# Table of elastic constant C11, volume per atom, minimum optical phonon frequency and elastic constant C44 for crystals that contain palladium

For 7 crystals that contain palladium, the elastic constant C11, volume per atom, minimum optical phonon frequency and elastic constant C44 were calculated with MACE-MPA-0, using MACE. The table collects the results.

| crystal | C11 (GPa) | volume per atom (Å³) | min. optical phonon at Γ (cm⁻¹) | C44 (GPa) |
|---|---|---|---|---|
| Au2PdSn (F-43m) | 99 | 18.5 | 79.77 | 27.23 |
| V6PdSi (Pm-3) | 274 | 13.2 | 112.10 | 68.26 |
| Ni2PdSn (F-43m) | 135 | 14.3 | 123.85 | 66.59 |
| MnFePd9Pt (P3m1) | 266 | 15.2 | 68.73 | 53.35 |
| V3Cd8Pd (P4/mmm) | 88 | 19.2 | 47.19 | 38.06 |
| Pd6SiGe2 (P-6) | 202 | 15.2 | 29.27 | 71.78 |
| Fe7Co3NiPd3 (P4mm) | 245 | 12.7 | 49.17 | 110.58 |

There is a tendency for the elastic constant C44 to be lower in crystals whose volume per atom is larger. The tendency does not hold for Pd6SiGe2 and Ni2PdSn. The volume per atom of Pd6SiGe2 is larger (15.2 Å³ against 14.3 Å³), but its elastic constant C44 is higher (71.78 GPa against 66.59 GPa). The volume per atom ranges from 12.7 Å³ for Fe7Co3NiPd3 to 19.2 Å³ for V3Cd8Pd.